The following table holds calculated values. It gives the mean nearest-neighbour distance and density for 6 crystals of space group P6_3mc that contain iodine. The calculations used PET-MAD-S 1.6+D3(BJ) in UPET. The mean atomic mass is fixed by the composition. It was not calculated.

```
crystal    mean nearest-neighbour distance (Å)  mean atomic mass (u)  density (g/cm³)
Ta3SeI7                                   2.74                 137.3             7.40
Hg3AsSe4I                                 2.58                 124.4             7.13
BiTeI                                     3.12                 154.5             6.79
AgI                                       2.87                 117.4             6.08
PbI2                                      3.24                 153.7             5.98
CdI2                                      2.99                 122.1             5.70
```

The table shows a tendency. The density mostly falls as the mean nearest-neighbour distance grows. Compare Ta3SeI7 with Hg3AsSe4I. The mean nearest-neighbour distance is larger for Ta3SeI7 (2.74 Å against 2.58 Å). The density is higher for Ta3SeI7 (7.40 g/cm³ against 7.13 g/cm³). This runs against the tendency.